The following table gives the net spin moment per atom, density and volume per atom of 11 crystals of space group R-3 that contain oxygen. The values are results of PBE calculations carried out in VASP. Unlike the other quantities, the mean atomic mass requires no calculation beyond the formula.

| crystal | net moment per atom (μB) | density (g/cm³) | mean atomic mass (u) | volume per atom (Å³) |
|---|---|---|---|---|
| LiCuPO4 | 0.0 | 3.405 | 24 | 11.527 |
| ZnNiC2O6 | 0.2 | 4.255 | 24 | 9.527 |
| Mn3SO6 | 1.5 | 4.483 | 29 | 10.848 |
| CdFe2Sb2P6O24 | 0.3 | 3.731 | 30 | 13.193 |
| Mn3SeO6 | 1.3 | 4.981 | 34 | 11.328 |
| ZrMnO3 | 0.0 | 5.182 | 39 | 12.444 |
| Mn3TeO6 | 1.5 | 5.155 | 39 | 12.511 |
| La2CrAlO6 | 0.3 | 6.509 | 45 | 11.552 |
| Sr2YRuO6 | 0.3 | 5.463 | 46 | 14.020 |
| Sm2TiAlO6 | 1.1 | 6.877 | 47 | 11.387 |
| Na2LiOs2O6 | 0.1 | 7.094 | 48 | 11.264 |

No crystal in the table exceeds Na2LiOs2O6 in density (7.094 g/cm³), and none falls below LiCuPO4 (3.405 g/cm³). On the whole, the mean atomic mass is higher where the density is higher. ZnNiC2O6 and CdFe2Sb2P6O24 do not fit the pattern. With 4.255 g/cm³, ZnNiC2O6 has a higher density than CdFe2Sb2P6O24 with 3.731 g/cm³, yet the mean atomic mass of ZnNiC2O6 (24 u) is lower than that of CdFe2Sb2P6O24 (30 u). Because the atoms of CdFe2Sb2P6O24 take up more room than those of ZnNiC2O6, at 13.193 Å³ compared with 9.527 Å³, CdFe2Sb2P6O24 is the less dense of the two in spite of its heavier atoms. Each step down the group gives a higher value of density: Mn3SO6 4.483 g/cm³, Mn3SeO6 4.981 g/cm³, Mn3TeO6 5.155 g/cm³.